Below are work function and net spin moment per atom for 12 films with (10-10) faces that contain cobalt. Every value is a calculated result. The calculations used PBE and were run in VASP 6.6.1.

| crystal | crystal structure | film | work function (eV) | net moment per atom (μB) |
|---|---|---|---|---|
| Co(10-10) | P6_3/mmc | 4.3 Å | 4.869 | 1.7 |
| Co4Ru(10-10) | – | 11 Å, Ru at the surface | 4.885 | 1.4 |
| Co2Pd(10-10) | CdI2 type | 11.4 Å | 4.745 | 1.3 |
| CoRh(10-10) | NiAs type | 9.2 Å | 4.792 | 1.2 |
| CoPt(10-10) | R-3m | 6.2 Å | 5.289 | 1.2 |
| ZnCo(10-10) | NiAs type | 9.0 Å | 4.457 | 0.7 |
| Co3Mo(10-10) | P6_3/mmc | 4.4 Å | 4.599 | 0.6 |
| Al2Co(10-10) | P-3m1 | 7.1 Å | 4.128 | 0.5 |
| AlCo(10-10) | R-3m | 4.7 Å | 4.289 | 0.4 |
| CoRu4(10-10) | – | 12 Å, Co at the surface | 4.846 | 0.3 |
| Ti3CoO2(10-10) | – | 10 Å, Co at the surface | 3.756 | 0.2 |
| TaCo2(10-10) | P6_3/mmc | 12.4 Å | 4.288 | 0.1 |

As a rule, the work function is larger in crystals whose net spin moment per atom is larger. ZnCo(10-10) and CoRu4(10-10) are an example of an exception. Although the net spin moment per atom of ZnCo(10-10) is larger, at 0.7 μB against 0.3 μB, its work function is smaller, at 4.457 eV against 4.846 eV.

Another exception is Co(10-10) compared with CoPt(10-10). Co(10-10) has the larger net spin moment per atom, at 1.7 μB against 1.2 μB. Its work function is nonetheless smaller, at 4.869 eV against 5.289 eV. The work function is largest for CoPt(10-10) (5.289 eV) and smallest for Ti3CoO2(10-10) (3.756 eV).